**Calculated values of distance to the site's neighbours and substitution energy for point defects in crystals that contain hafnium**

This table collects calculated values of distance to the site's neighbours and substitution energy for 13 point defects in crystals that contain hafnium. The calculations used HSE06 as implemented in the unnamed code.

| crystal | crystal structure | defect | mean distance to neighbours (Å) | substitution energy (eV) |
|---|---|---|---|---|
| HfO2 | P4_2/nmc | Te-doped, cell of 48 atoms | 2.15 | 9.406 |
| Hf2InN | P6_3/mmc | Zr-doped, cell of 32 atoms | 2.28 | −0.248 |
| Hf5N4 | R-3m | O-doped, cell of 36 atoms | 2.35 | −0.829 |
| HfTi4N4 | I4/m | Pb-doped, cell of 36 atoms | 2.39 | 8.156 |
| HfN | rock salt | Ag-doped, cell of 54 atoms | 2.39 | 4.399 |
| Hf2Ni2Si3 | Cmcm | As-doped, cell of 28 atoms | 2.40 | 0.743 |
| Hf4InN3 | P6_3/mmc | P-doped, cell of 48 atoms | 2.40 | 2.443 |
| HfB2 | P6/mmm | Nb-doped, cell of 24 atoms | 2.49 | 0.821 |
| Hf4Co7Ge6 | Im-3m | Ir-doped, cell of 34 atoms | 2.54 | −1.839 |
| ZrHfSbAs | P6_3mc | Nb-doped, cell of 32 atoms | 2.77 | 1.558 |
| ZrHfSn | P-62m | Ti-doped, cell of 27 atoms | 2.77 | 0.047 |
| Hf5Te4 | I4/m | Cl-doped, cell of 27 atoms | 2.80 | 0.880 |
| Hf5Ge3 | P6_3/mcm | Al-doped, cell of 32 atoms | 2.92 | 0.871 |

In these data, the substitution energy and the distance to the site's neighbours appear unrelated. Among these crystals, Te-doped HfO2 reaches the highest substitution energy. The crystal with the lowest substitution energy is Ir-doped Hf4Co7Ge6. All defects considered here carry no charge. Their energies are given for exchange of atoms with the pure elements.